The table lists the c-axis Drude plasma energy, band gap and elastic constant C13 of 10 crystals of space group R3m. All values were calculated with r2SCAN in the unnamed plane-wave code.

\begin{tabular}{lrrr}
\hline
crystal & c-axis Drude plasma energy (eV) & band gap (eV) & C13 (GPa) \\
\hline
TaVWC2 & 6.6 & 0.000 & 226 \\
TaNbMoC2 & 6.5 & 0.000 & 202 \\
TaVMoC2 & 6.2 & 0.000 & 212 \\
WMoC & 5.3 & 0.000 & 226 \\
TiVMoC2 & 4.3 & 0.000 & 147 \\
ZrVWC2 & 4.3 & 0.000 & 152 \\
TiNbMoC2 & 4.2 & 0.000 & 144 \\
HfVMoC2 & 3.8 & 0.000 & 137 \\
TaSiC2 & 3.7 & 0.000 & 106 \\
NbVCS & 2.3 & 0.000 & 159 \\
\hline
\end{tabular}

Crystals with a higher elastic constant C13 mostly have a higher c-axis Drude plasma energy as well. This is a trend, not a strict rule. NbVCS and TiNbMoC2 go against this trend. The elastic constant C13 of NbVCS is higher (159 GPa against 144 GPa). But its c-axis Drude plasma energy is lower (2.3 eV against 4.2 eV). The 3 crystals that contain tungsten have a mean elastic constant C13 of 201 GPa. For the rest, the mean is 158 GPa.